The table below lists the band gap and effective hole mass of 11 crystals of space group P1, as calculated with PBEsol in GPAW.

```
crystal,band gap (eV),hole mass (mₑ)
Zn4SiGe3N8,2.3,0.6
Ge2Se3S,1.5,2.7
HfSi2Ge2SnN8,1.5,2.0
Zn4TeSe2S,0.8,0.3
Y2Sc2InN5,0.7,0.9
Ga4Te5Se,0.7,0.2
Cd4SiGe3As4P4,0.5,0.1
Mg5ZnHg2Te4S4,0.4,0.2
Mg2Ag4Ge2Te5S3,0.4,0.3
Si10Ge5Sn,0.4,0.2
Hf3TiSe8,0.3,0.2
```

Looking down the column for band gap, we find the largest value for Zn4SiGe3N8 (2.3 eV) and the smallest for Hf3TiSe8 (0.3 eV). Crystals with a larger effective hole mass mostly have a larger band gap as well. Not every pair fits, however. For Mg2Ag4Ge2Te5S3 and Ga4Te5Se the effective hole mass is 0.3 mₑ and 0.2 mₑ, and the band gap is 0.4 eV and 0.7 eV, so the larger effective hole mass here goes with the smaller band gap. Hf3TiSe8 and Cd4SiGe3As4P4 also run against the tendency. Although the effective hole mass of Hf3TiSe8 is larger (0.2 mₑ, compared with 0.1 mₑ for Cd4SiGe3As4P4), its band gap is smaller, at 0.3 eV as opposed to 0.5 eV. If we separate the 3 crystals that contain nitrogen from the rest, we find a mean band gap of 1.5 eV for them and of 0.6 eV for the others.